This covers 7 crystals of space group Pm that contain carbon. The formation energy, lattice parameter a, density and lattice parameter b in the table were all obtained from PBE calculations in the unnamed plane-wave code.

```
crystal     formation energy (eV/atom)  a (Å)  density (g/cm³)   b (Å)
Si8GeC7                          -0.04  7.659             3.43  3.1486
ZrSi3Ge2C2                       -0.02  5.195             4.65  3.0698
TaSi5C6                          -0.07  5.477             4.88  3.1358
Si3Ge2PbC2                        0.26  5.352             5.62  3.0962
ZrHfCN                           -1.38  5.662             9.90  3.2756
TaNbC                            -0.61  4.974            11.25  3.1299
Ta2NbCN2                         -0.87  5.223            11.61  2.9348
```

Broadly, the crystals with a larger lattice parameter b are the ones with a larger lattice parameter a, though there are exceptions. TaNbC and Ta2NbCN2 go against it. The lattice parameter b of TaNbC is larger than that of Ta2NbCN2 (3.1299 Å and 2.9348 Å), but the lattice parameter a of TaNbC is smaller: 4.974 Å compared with 5.223 Å. Si8GeC7 and TaSi5C6 have nearly the same lattice parameter b (3.1486 Å and 3.1358 Å), but clearly different values of lattice parameter a: 7.659 Å and 5.477 Å.

As a rule, PBE gives slightly larger volumes than measured, and so slightly lower densities.